Calculated lattice parameter a and density of crystals of space group P4/mmm that contain rhodium

The table lists lattice parameter a and density for 14 crystals of space group P4/mmm that contain rhodium, calculated with r2SCAN in GPAW.

```
crystal,a (Å),density (g/cm³)
PtRhW6,3.96,18.697
Ta6PtRh,3.92,16.654
TaCo2Rh,3.73,13.070
PtRhMo6,3.94,11.846
Al2PtRh,3.10,10.483
NbRh,2.86,10.332
Nb6PtRh,3.88,10.322
TiRh,2.95,8.437
TiAlRh2,3.11,8.183
Al2RhRu,4.21,8.041
Al2CoRh,2.93,7.208
Al2CuRh,2.98,6.924
Al2Rh,4.25,5.162
Al4CuRh,4.27,4.586
```

The lattice parameter a ranges from 2.86 Å for NbRh to 4.27 Å for Al4CuRh. Sorting the entries by density does not produce any clear trend in lattice parameter a. With almost equal density values, 10.483 g/cm³ for Al2PtRh and 10.322 g/cm³ for Nb6PtRh, the two differ clearly in lattice parameter a: 3.10 Å against 3.88 Å.